### Crystals that contain boron: band gap, maximum zone-centre phonon frequency without LO shift and density

This table covers 16 crystals that contain boron. Their band gap, maximum zone-centre phonon frequency without LO shift and density were calculated with PBEsol using VASP.

```
crystal     structure  band gap (eV)  max. phonon at Γ, no LO shift (cm⁻¹)  density (g/cm³)
Ag2BC2         I4/mmm           0.00                               1464.37             6.84
KBe2BO3F2        R-3c           6.16                               1297.95             2.40
AlB5N6           P3m1           3.04                               1245.04             3.46
AlB3N4           P3m1           3.38                               1204.08             3.43
NaLiB2F8         Amm2           8.10                               1071.74             2.48
Y2AlBN4            Pm           0.33                               1069.46             5.08
Mn2InB2          Cmmm           0.00                                931.29             8.03
TaB2         P6_3/mmc           0.00                                897.10            11.62
Zn2AgBO4        I-42m           0.38                                872.14             6.27
ScBN2            R-3m           0.00                                735.74             4.22
GaB2P3          I-4m2           0.36                                727.22             3.62
AlB3As2P2          Cm           0.00                                726.24             3.86
Al3BAs2P2        P3m1           0.58                                673.01             3.25
ScNi3B2        P6/mmm           0.00                                630.25             6.59
Ga2InB2As5      I-4m2           0.22                                580.33             5.49
YRh3B           Pm-3m           0.00                                547.57             9.49
```

The band gap and the density mostly move in opposite directions in this table. Against the trend, Zn2AgBO4 combines a larger band gap than AlB3As2P2 (0.38 eV versus 0.00 eV) with a higher density (6.27 g/cm³ versus 3.86 g/cm³). A further exception is Ga2InB2As5: its band gap of 0.22 eV is larger than the 0.00 eV of ScBN2, yet its density of 5.49 g/cm³ is higher than that of ScBN2 (4.22 g/cm³).